**Ionisation energy, electron affinity and band gap of films that contain germanium**

The table lists 9 films that contain germanium. For each, it gives the ionisation energy, electron affinity and band gap. All values were calculated with PBEsol in SIESTA 5.4.2. A separate method was used for the structures. They were relaxed with r2SCAN first.

| crystal | crystal structure | film | ionisation energy (eV) | electron affinity (eV) | band gap (eV) |
|---|---|---|---|---|---|
| Sc2GeTe4(100) | I-4m2 | 5.8 Å | 4.924 | 4.17 | 0.753 |
| Cu2GeSe3(100) | Imm2 | 4.0 Å | 4.880 | 4.07 | 0.806 |
| Cu2GeS3(100) | Imm2 | 3.7 Å | 5.088 | 4.03 | 1.062 |
| Ge3Sn(11-20) | R3m | 6.3 Å, H-capped | 4.496 | 3.34 | 1.152 |
| GeSn(10-10) | wurtzite | 3.7 Å, H-capped | 4.745 | 3.25 | 1.500 |
| ZrSiGe2O8(010) | Cmmm | 9.6 Å | 6.783 | 5.07 | 1.715 |
| Li2GePbS4(100) | I-42m | 9.7 Å | 6.022 | 4.15 | 1.873 |
| Si2Ge3Sn(100) | Pmn2_1 | 4.0 Å, H-capped | 4.902 | 2.83 | 2.076 |
| GeO2(100) | rutile | 8.9 Å | 8.221 | 6.12 | 2.097 |

The top value of the electron affinity belongs to GeO2(100): 6.12 eV. The bottom value belongs to Si2Ge3Sn(100): 2.83 eV. A higher ionisation energy mostly goes with a larger electron affinity. The link is not strict. An exception is Si2Ge3Sn(100) compared with Ge3Sn(11-20). Its ionisation energy is higher: 4.902 eV versus 4.496 eV. Its electron affinity is smaller: 2.83 eV versus 3.34 eV.